The following table gives electron affinity, ionisation energy and band gap for 13 films that contain cadmium, as calculated by VASP 6.6.1 at the PBEsol level.

```
crystal,crystal structure,film,electron affinity (eV),ionisation energy (eV),band gap (eV)
Zn2Cd2TeS3(11-20),P3m1,4.0 Å,3.4,6.03,2.64
MgCd3Se3S(11-20),R3m,4.2 Å,3.8,5.96,2.20
CdZnS2(110),I-42d,7.9 Å,4.0,6.03,2.00
Zn2CdSe3(10-10),P6_3mc,3.5 Å,3.6,5.56,1.92
Cd4HgTe5(100),Imm2,4.6 Å,3.5,5.30,1.80
CdHgTeS(11-20),R3m,4.4 Å,3.9,5.46,1.56
CdSe(11-20),wurtzite,8.6 Å,4.3,5.84,1.56
MgCd3Te4(11-20),R3m,11.5 Å,3.8,5.38,1.53
Cd2Hg2Te3Se(11-20),P3m1,6.8 Å,4.1,5.41,1.33
CdGeP2(110),I-42d,8.1 Å,4.5,5.33,0.83
In4CdP4Se(11-20),R3m,6.3 Å,4.6,5.26,0.66
SrCd2SbP(11-20),–,"9 Å, P at the surface",3.2,3.68,0.52
Cd2SbAs(010),–,"8 Å, Sb at the surface",3.9,4.41,0.47
```

Crystals that contain phosphorus (3 entries) have a mean ionisation energy of 4.76 eV, the others one of 5.54 eV. A larger band gap mostly goes with a higher ionisation energy. Cd4HgTe5(100) and Cd2Hg2Te3Se(11-20) do not follow this tendency. The band gap of Cd4HgTe5(100) is larger (1.80 eV vs. 1.33 eV), yet its ionisation energy is lower than that of Cd2Hg2Te3Se(11-20) (5.30 eV vs. 5.41 eV).